Using SevenNet 0.13.0 and SevenNet-0, the substitution energy, distance to the site's neighbours and change in volume per atom were calculated for 10 point defects in crystals that contain silver, as listed in the table below.

```
crystal	crystal structure	defect	substitution energy (eV)	mean distance to neighbours (Å)	change in volume (%)
In4CuAg	I422	Ni-doped, cell of 24 atoms	-0.429	2.7698	-2.9
BaAg2SnS4	I222	Fe-doped, cell of 32 atoms	0.860	2.2443	-2.4
GaAgSe2	I-42d	As-doped, cell of 32 atoms	0.863	2.4873	-0.1
GaAgO2	R-3m	N-doped, cell of 28 atoms	4.030	2.0168	0.3
Al3CoAg2	P3m1	Ge-doped, cell of 24 atoms	0.190	2.3818	0.7
ScZrAgSe4	Imma	Lu-doped, cell of 28 atoms	-0.323	2.8118	0.9
InAgSe2O8	C2/m	S-doped, cell of 48 atoms	1.314	2.0959	1.3
Cu3Ag3N2	P-4m2	Pb-doped, cell of 32 atoms	0.246	2.6052	2.3
Ag2PdP2O7	C2/c	F-doped, cell of 24 atoms	0.435	1.7914	3.1
CrAgSe2	R3m	Rb-doped, cell of 28 atoms	-1.320	3.1067	3.8
```

The substitution energy ranges from −1.320 eV for Rb-doped CrAgSe2 up to 4.030 eV for N-doped GaAgO2. Crystals with a larger distance to the site's neighbours mostly have a lower substitution energy. It does not hold for As-doped GaAgSe2 and F-doped Ag2PdP2O7. Here the crystal with the larger distance to the site's neighbours, As-doped GaAgSe2 (2.4873 Å against 1.7914 Å), is also the one whose substitution energy is higher (0.863 eV against 0.435 eV). The 3 crystals that contain oxygen have a mean substitution energy of 1.926 eV, the others one of 0.012 eV. All defects here are neutral. Their energies refer to atoms exchanged with the pure elements.